This table holds calculated volumes per atom for 11 crystals that contain gadolinium. I ran the calculations in MACE at the MACE-MPA-0+D3(BJ) level. The mean atomic mass in the table is not a calculated result. It follows from the formula. Not all of the crystals here are known to be makeable, and calculations of this kind do not decide it. Some exist only on paper.

| crystal | mean atomic mass (u) | volume per atom (Å³) |
|---|---|---|
| Gd2Se2O (Pnma) | 97.7 | 21.8 |
| Gd2TeO2 (I4/mmm) | 94.8 | 19.3 |
| GdAgSeO (I4_1md) | 90.0 | 19.2 |
| Gd2SeO2 (P-3m1) | 85.1 | 17.7 |
| Gd2O3 (P-3m1) | 72.5 | 14.1 |
| GdGaO3 (R3c) | 55.0 | 11.3 |
| GdScO3 (Pnma) | 50.0 | 12.5 |
| GdAlO3 (R-3c) | 46.4 | 10.3 |
| GdGa3O6 (R3) | 46.2 | 10.9 |
| GdAlGa2O6 (Cm) | 42.0 | 12.3 |
| GdAl2GaO6 (R3) | 37.7 | 10.1 |

In this table the largest volume per atom belongs to Gd2Se2O, with 21.8 Å³, and the smallest volume per atom to GdAl2GaO6, with 10.1 Å³. The volume per atom tends to grow with the mean atomic mass, with some exceptions. One deviation concerns GdAlO3 and GdAlGa2O6: with 46.4 u against 42.0 u, GdAlO3 has the higher mean atomic mass, yet its volume per atom, 10.3 Å³, is smaller than the 12.3 Å³ of GdAlGa2O6. I split the table into the 3 crystals that contain selenium and the others. The mean volume per atom is 19.6 Å³ for the first group and 12.6 Å³ for the second.